### Results for crystals that contain gallium: volume per atom and band gap

The following table summarises volume per atom and band gap for 17 crystals that contain gallium. The values were computed in the unnamed code at the LDA level. The mean atomic mass is not a result of the calculations but follows from the formula.

| crystal | structure | mean atomic mass (u) | volume per atom (Å³) | band gap (eV) |
|---|---|---|---|---|
| GaCuSe2 | chalcopyrite | 72.80 | 20.79 | 0.17 |
| ScGa3 | Cu3Au type | 63.53 | 15.99 | 0.00 |
| GaSb3 | Fm-3m | 108.75 | 23.76 | 0.00 |
| GaN | P6_3/mmc | 41.87 | 10.87 | 1.70 |
| GaIn15O24 | C2 | 54.40 | 12.53 | 1.17 |
| Ga3AlN4 | P-43m | 36.52 | 10.85 | 2.56 |
| Ga3AlAs4 | P-43m | 66.98 | 22.07 | 0.81 |
| GaPt | P2_13 | 132.40 | 14.39 | 0.00 |
| GaAlN2 | Cm | 31.18 | 10.64 | 3.16 |
| GaSe | P6_3/mmc | 74.35 | 23.48 | 0.85 |
| GaSb | Immm | 95.74 | 22.12 | 0.00 |
| ScGa | Cmcm | 57.34 | 18.69 | 0.00 |
| GaP | wurtzite | 50.35 | 19.58 | 1.29 |
| GaGeTe | R-3m | 89.98 | 26.51 | 0.03 |
| GaCo | CsCl type | 64.33 | 11.09 | 0.00 |
| GaAlAs2 | P-4m2 | 61.64 | 22.14 | 1.03 |
| Ga2Cu | P4/mmm | 67.66 | 14.52 | 0.00 |

A higher mean atomic mass mostly goes with a smaller band gap. An exception is seen for GaSe and ScGa: GaSe has the higher mean atomic mass of the two (74.35 u against 57.34 u), yet its band gap is larger (0.85 eV against 0.00 eV).